Calculated elastic constant C44, minimum direct gap and shear modulus of crystals that contain oxygen

For 11 crystals that contain oxygen, the elastic constant C44, minimum direct gap and shear modulus were calculated with RPBE using SIESTA, and the results are given in the table.

```
crystal                    C44 (GPa)  minimum direct gap (eV)  shear modulus (GPa)
Al2O3 (R-3c)                   135.6                      5.7                146.6
LaSc3O6 (R3)                    61.7                      4.2                 65.9
SrZrO3 (cubic perovskite)       76.3                      3.6                 87.7
TaNbAg2O6 (R3)                  23.7                      2.2                 32.5
SrTiO3 (cubic perovskite)      106.1                      2.2                103.1
ZrGeO3 (cubic perovskite)       53.6                      1.8                 70.4
ZrSnO3 (cubic perovskite)       61.4                      1.8                 71.8
WO3 (ReO3 type)                 69.4                      1.6                126.4
ScGaCu2O4 (P-3m1)               20.6                      1.3                 44.4
In2O3 (R-3c)                    51.6                      0.8                 55.0
GaInCu2O4 (P-3m1)               13.8                      0.7                 32.3
```

In most cases, the elastic constant C44 is higher where the shear modulus is higher. The tendency does not hold for ZrGeO3 and LaSc3O6. With a shear modulus of 70.4 GPa, ZrGeO3 exceeds LaSc3O6 (65.9 GPa), but its elastic constant C44, 53.6 GPa, is lower than that of LaSc3O6, 61.7 GPa. The shear modulus is highest for Al2O3 (146.6 GPa) and lowest for GaInCu2O4 (32.3 GPa).